**Poisson's ratio, mean nearest-neighbour distance and formation energy of crystals that contain hafnium**

This table summarizes calculated values of Poisson's ratio, mean nearest-neighbour distance and formation energy for 7 crystals that contain hafnium. Each value comes from r2SCAN, as implemented in the unnamed plane-wave code.

```
crystal      structure  Poisson's ratio  mean nearest-neighbour distance (Å)  formation energy (eV/atom)
La4Zr3HfO14       R-3m           0.2751                                 2.16                       -3.82
HfSi2             Cmcm           0.2040                                 2.55                       -0.56
HfWN              P3m1           0.2805                                 2.17                       -0.72
Zr5HfAl2N2        Amm2           0.2282                                 2.39                       -1.10
HfTaGe          I4/mmm           0.3008                                 2.75                       -0.63
Hf2Nb4C3          C2/m           0.2675                                 2.20                       -0.66
Zr2HfTaN4        P-6m2           0.2527                                 2.24                       -1.71
```

The Poisson's ratio ranges from 0.2040 for HfSi2 to 0.3008 for HfTaGe. Knowing the mean nearest-neighbour distance of a crystal in this set says little about its Poisson's ratio.